### Crystals of three elements: formation energy and density

Calculations with LDA in CP2K give the formation energy and density shown here. The set holds 9 crystals of three elements.

| crystal | structure | formation energy (eV/atom) | density (g/cm³) |
|---|---|---|---|
| Zn4Te3S | Cm | -0.4965 | 5.6 |
| Ge2CO6 | C2 | -1.6595 | 4.4 |
| Si4Ge5Sn | I-4 | 0.0351 | 4.5 |
| Al3GaO6 | Cm | -3.0413 | 4.4 |
| Ga2InSb3 | I-4m2 | -0.1214 | 5.8 |
| Al4SbAs3 | Cm | -0.4025 | 4.0 |
| CdSnAs2 | R3m | -0.0260 | 5.8 |
| LaIO | P4/nmm | -3.1398 | 6.2 |
| BiOF | Fddd | -1.8455 | 8.9 |

Compare the two ends. Si4Ge5Sn shows the highest formation energy, 0.0351 eV/atom. LaIO shows the lowest formation energy, -3.1398 eV/atom. In this table, density and formation energy show no clear relation. A mean formation energy of -2.4215 eV/atom holds for the 4 crystals that contain oxygen. The remaining crystals average -0.2023 eV/atom.